## Calculated mean nearest-neighbour distance and surface energy for films with (11-20) faces that contain phosphorus

Let's start with the table. It holds the mean nearest-neighbour distance and surface energy of 15 films with (11-20) faces that contain phosphorus, all computed with MACE-MPA-0 in MACE 0.3.16.

| crystal | crystal structure | film | mean nearest-neighbour distance (Å) | surface energy (J/m²) |
|---|---|---|---|---|
| Lu2BiP(11-20) | R-3m | 8.0 Å | 2.80 | 0.993 |
| K4ZnP2(11-20) | R-3m | 14.1 Å | 2.78 | 0.300 |
| EuZn2P2(11-20) | P-3m1 | 4.0 Å | 2.52 | 0.761 |
| AlInSbP(11-20) | R3m | 6.3 Å | 2.50 | 0.336 |
| Al2In3As2P3(11-20) | R3m | 6.2 Å | 2.46 | 0.557 |
| Ga3SbAsP(11-20) | P3m1 | 8.1 Å | 2.44 | 0.466 |
| Al2SbP(11-20) | P3m1 | 6.1 Å | 2.42 | 0.459 |
| MoP(11-20) | WC type | 9.6 Å | 2.40 | 2.249 |
| Al2AsP(11-20) | R3m | 13.8 Å | 2.37 | 0.709 |
| AlGaInP3(11-20) | P3m1 | 4.0 Å | 2.35 | 0.590 |
| Al4GaP5(11-20) | R3m | 7.8 Å | 2.34 | 0.803 |
| Ga4InP5(11-20) | R3m | 3.9 Å | 2.33 | 0.591 |
| Al4AsP3(11-20) | R3m | 3.9 Å | 2.33 | 0.704 |
| AlGa4P2N3(11-20) | R3m | 3.4 Å | 1.98 | 0.515 |
| InBPN(11-20) | P3m1 | 5.1 Å | 1.74 | 0.543 |

The surface energy and the mean nearest-neighbour distance seem unrelated for these crystals, at least in any way the table makes clear. The surface energy spans from 0.300 J/m² for K4ZnP2(11-20) up to 2.249 J/m² for MoP(11-20).